## Computed shear modulus and formation energy for crystals of space group F-43m

The following table gives calculated shear modulus and formation energy for 14 crystals of space group F-43m. The calculations used PET-OMat-S and were carried out in UPET.

| crystal | shear modulus (GPa) | formation energy (eV/atom) |
|---|---|---|
| LuNbMo4 | 51.04 | 0.0255 |
| ErNi4Re | 44.80 | -0.0484 |
| AlCo4Mo | 84.85 | -0.0681 |
| MnZnBe4 | 86.97 | -0.0817 |
| GdMgCo4 | 33.02 | -0.0924 |
| Na2InTl | 6.45 | -0.1262 |
| ZnNiCuPd | 41.38 | -0.2241 |
| ScHfFe4 | 69.12 | -0.2964 |
| ScPd5 | 51.05 | -0.4157 |
| MnAlCoSi | 96.10 | -0.4520 |
| ZnFeCo4S8 | 47.81 | -0.4523 |
| LaNdCrGa6 | 28.86 | -0.4936 |
| GdScIr4 | 76.60 | -0.7569 |
| Ta4FeS8 | 23.64 | -0.8987 |

No clear trend links formation energy to shear modulus in this set of crystals. Splitting the table by whether the crystals contain iron gives a mean formation energy of -0.5491 eV/atom for those 3 crystals and -0.2485 eV/atom for the rest. The highest formation energy in the table belongs to LuNbMo4, and the lowest formation energy belongs to Ta4FeS8.